## Films with (101) faces: work function, density of states near the Fermi level and net spin moment per atom

The table lists the work function, density of states near the Fermi level and net spin moment per atom of 10 films with (101) faces, all calculated with PBE in GPAW.

| crystal | crystal structure | film | work function (eV) | DOS within 0.2 eV of the Fermi level (states/eV per atom) | net moment per atom (μB) |
|---|---|---|---|---|---|
| LaMn2Ge2(101) | I4/mmm | 11.4 Å | 4.437 | 0.76 | 0.99 |
| CaCo2As2(101) | I4/mmm | 7.5 Å | 4.429 | 0.62 | 0.00 |
| BaCr2As2(101) | I4/mmm | 11.8 Å | 3.942 | 0.69 | 1.12 |
| FeNi(101) | P4/mmm | 16.5 Å | 4.904 | 0.77 | 1.66 |
| CsMn2P2(101) | I4/mmm | 7.4 Å | 3.616 | 0.44 | 0.98 |
| CuRh2(101) | I4/mcm | 7.3 Å | 4.526 | 1.60 | 0.00 |
| MnGa(101) | – | 9 Å, Ga at the surface | 4.518 | 0.68 | 1.39 |
| CoPt(101) | P4/mmm | 13.1 Å | 5.178 | 1.18 | 1.16 |
| CrSb2(101) | I4/mcm | 10.8 Å | 4.349 | 0.76 | 0.75 |
| BaMn2P2(101) | I4/mmm | 10.9 Å | 3.840 | 0.69 | 0.77 |

The work function spans from CsMn2P2(101), at 3.616 eV, to CoPt(101), at 5.178 eV. As the work function goes up, the density of states near the Fermi level mostly goes up with it.

MnGa(101) breaks this: its work function is larger than that of CrSb2(101), 4.518 eV against 4.349 eV, yet its density of states near the Fermi level is lower, 0.68 states/eV per atom against 0.76 states/eV per atom. CaCo2As2(101) and BaMn2P2(101) break the trend too: CaCo2As2(101) has the larger work function, 4.429 eV against 3.840 eV, yet its density of states near the Fermi level is lower, 0.62 states/eV per atom against 0.69 states/eV per atom.